# Formation energy, Debye temperature, Poisson's ratio and Young's modulus of crystals that contain titanium

Using SevenNet with SevenNet-l3i5, we computed the formation energy, Debye temperature, Poisson's ratio and Young's modulus of 9 crystals that contain titanium. The results are listed in the table.

\begin{tabular}{lrrrrr}
\hline
crystal & structure & formation energy (eV/atom) & elastic Debye temperature (K) & Poisson's ratio & Young's modulus (GPa) \\
\hline
ZrHfTiNbO8 & P2 & -3.057 & 344 & 0.409 & 91.25 \\
Ti2AlCu & Pmmm & -0.259 & 368 & 0.358 & 102.52 \\
TiF2 & fluorite & -2.779 & 466 & 0.358 & 110.00 \\
TiSnPb2O6 & Pmm2 & -1.840 & 247 & 0.324 & 66.37 \\
Ti6VSiC4 & P-6m2 & -0.715 & 598 & 0.301 & 208.86 \\
ZrHf2TiN4 & I-4m2 & -1.746 & 522 & 0.293 & 324.62 \\
Ba3Ti2NbO9 & P-3m1 & -2.990 & 509 & 0.262 & 206.00 \\
Ba2TiTaO6 & P4/mmm & -3.013 & 483 & 0.257 & 222.64 \\
TiC & rock salt & -0.906 & 888 & 0.204 & 402.73 \\
\hline
\end{tabular}

When the crystals were compared, those with a higher Young's modulus mostly also had a higher Debye temperature. An exception to this was ZrHf2TiN4: its Young's modulus (324.62 GPa) was higher than that of Ti6VSiC4 (208.86 GPa), but its Debye temperature (522 K) was lower than that of Ti6VSiC4 (598 K). The Debye temperature ranged from 247 K for TiSnPb2O6 to 888 K for TiC. The mean Debye temperature was 396 K for the 4 crystals that contain oxygen and 568 K for the remaining ones. These calculations did not show whether all of these crystals can actually be made, and some of them exist only on paper.